For 10 point defects in crystals that contain selenium, the following table gives the defect formation energy and gap between filled and empty levels. These values come from calculations with PBE, carried out in GPAW.

```
crystal,crystal structure,defect,defect formation energy (eV),gap between filled and empty levels (eV)
HfSiSe,P4/nmm,"Si vacancy, cell of 23 atoms",2.3,0.000
KAg3Se2,C2/m,"Ag vacancy (next to 7 Ag and 3 Se), cell of 35 atoms",0.5,0.000
GaTlSeS,–,"S-on-Se antisite, sheet, cell of 36 atoms",0.0,0.494
Sb4Te5Se,Cm,"Te-on-Sb antisite (site 3 of 4), cell of 30 atoms",0.9,0.000
GeBi2Te2Se2,–,"Ge vacancy, sheet, cell of 27 atoms",1.4,0.000
Cd5Se2S3,R3m,"S vacancy (site 2 of 3), cell of 29 atoms",2.8,0.869
MgZnCd2Se4,I-4,"Mg-on-Zn antisite, cell of 32 atoms",-1.1,1.217
Ga2SeS,–,"Ga vacancy (next to 1 Ga and 3 Se), sheet, cell of 35 atoms",2.4,0.128
Zn3Cd3Se2S4,P3m1,"S-on-Se antisite (next to 1 Cd and 3 Zn), cell of 36 atoms",-0.1,0.646
ZnCd5Se5S,Pm,"Se vacancy (site 4 of 5), cell of 23 atoms",2.7,0.801
```

For this set of crystals, the gap between filled and empty levels and the defect formation energy vary largely independently of one another. Of all the crystals in the table, the S vacancy in Cd5Se2S3 has the highest defect formation energy, at 2.8 eV, whereas the Mg-on-Zn antisite in MgZnCd2Se4 has the lowest defect formation energy, at −1.1 eV. Throughout, the defects carry no charge, and their energies assume that atoms are exchanged with the pure elements.